**Minimum direct gaps of crystals of three elements**

We begin with a table of 12 crystals of three elements and their minimum direct gaps. The values come from calculations with revPBE, carried out in GPAW 26.7.0. Before these calculations, the structures had been relaxed with another method, r2SCAN. Unlike the other columns, the mean atomic mass does not come from the calculations but from the formula of each crystal.

| crystal | mean atomic mass (u) | minimum direct gap (eV) |
|---|---|---|
| Ta3VSe10 (Amm2) | 98.8 | 0.3 |
| ZnCdSe2 (P-4m2) | 83.9 | 0.9 |
| Pb2SO5 (C2/m) | 65.8 | 3.3 |
| HfWO5 (I4mm) | 63.2 | 1.6 |
| HfSiC2 (P3m1) | 57.6 | 1.2 |
| Si7PbC8 (P3m1) | 31.2 | 0.8 |
| Si7SnC8 (P3m1) | 25.7 | 2.5 |
| Si3GeO8 (C2/m) | 23.7 | 4.1 |
| TiSiO4 (Pmma) | 23.3 | 3.4 |
| Si7GeC8 (P3m1) | 22.8 | 3.3 |
| CaCO3 (R-3c) | 20.0 | 5.2 |
| MgCO3 (R-3c) | 16.9 | 5.8 |

If we compare the minimum direct gap with the mean atomic mass, we see a general tendency for a larger minimum direct gap to come with a lower mean atomic mass. The tendency is not without exceptions. Compare Pb2SO5 with Si7PbC8: the minimum direct gap of Pb2SO5, 3.3 eV, is larger than the 0.8 eV of Si7PbC8, and yet the mean atomic mass of Pb2SO5, 65.8 u, is higher than that of Si7PbC8, 31.2 u. The series Si7GeC8 3.3 eV, Si7SnC8 2.5 eV, Si7PbC8 0.8 eV differs in a single element, taken further down the same group each time. Along it the minimum direct gap drops at every step.